# Calculated elastic constant C11 and effective electron mass for crystals of space group Fm-3m

Using VASP 6.6.1 at the r2SCAN level, we computed the elastic constant C11 and effective electron mass of 11 crystals of space group Fm-3m. The table collects these results.

```
crystal     C11 (GPa)  electron mass (mₑ)
Cs2AgBiBr6         42                0.29
Sr6BiPN2          114                0.26
Cs2InAgBr6         42                0.21
Cs2SnCl6           18                0.61
Ba2GaOsO6         264                1.20
Rb2TaNbO6         414                0.42
SrGe2PbO6         316                0.17
Li3Sb              49                0.37
Cs2PtCl6           20                0.91
K2SnCl6            25                0.48
Rb2PtI6            17                0.36
```

The effective electron mass ranges from 0.17 mₑ for SrGe2PbO6 to 1.20 mₑ for Ba2GaOsO6. Sorting the crystals by effective electron mass does not bring any order into the elastic constant C11.